The table lists the band gaps of 14 crystals of two elements, calculated with HSE06@PBE in GPAW. Before these calculations, the crystal structures had been relaxed with rVV10. Mean atomic masses come from the formulas, not from the calculations.

```
crystal,band gap (eV),mean atomic mass (u)
BN (P-6m2),5.69,12.4
GeSe (Pnma),1.40,75.8
WS2 (R3m),1.50,82.7
AlN (P6_3/mmc),2.93,20.5
WO2 (R3m),1.70,71.9
PbO (P4/nmm),2.04,111.6
WSe2 (R3m),1.42,113.9
MoSe2 (R3m),1.27,84.6
WTe2 (P6_3/mmc),1.18,146.3
SnSe (Cmcm),0.80,98.8
MoSe2 (P6_3/mmc),1.27,84.6
MoO3 (P2_1/m),3.45,36.0
WTe2 (R3m),1.24,146.3
BN (P6_3/mmc),4.89,12.4
```

On the whole, the band gap is smaller where the mean atomic mass is higher. Not all crystals follow this. PbO has a higher mean atomic mass than GeSe (111.6 u against 75.8 u) but a larger band gap (2.04 eV against 1.40 eV). The band gap averages 4.50 eV among the 3 crystals that contain nitrogen and 1.57 eV among the rest. With one element replaced by the next in its group, the band gap goes down each time: WO2 1.70 eV, WS2 1.50 eV, WSe2 1.42 eV, WTe2 (R3m) 1.24 eV.